The table gives calculated surface energy and band gap for 6 films with (11-20) faces. The calculations were done in Quantum ESPRESSO at the PBEsol level.

```
crystal           crystal structure   film  surface energy (J/m²)  band gap (eV)
Ag2IBr(11-20)                   R3m  6.7 Å                   0.07           1.90
MgHg2SeS2(11-20)               P3m1  8.4 Å                   0.30           1.20
TiMoN2(11-20)                 P-6m2  8.6 Å                   2.37           0.00
Ti2InC(11-20)              P6_3/mmc  6.2 Å                   2.42           0.00
TaNb3Mo2(11-20)               P-3m1  9.1 Å                   2.66           0.00
Mo2N(11-20)                    R-3m  7.2 Å                   3.11           0.00
```

The surface energy ranges from 0.07 J/m² for Ag2IBr(11-20) up to 3.11 J/m² for Mo2N(11-20). Crystals with a higher surface energy mostly have a smaller band gap. The 3 crystals that contain molybdenum have a mean surface energy of 2.71 J/m², compared with 0.93 J/m² for the others.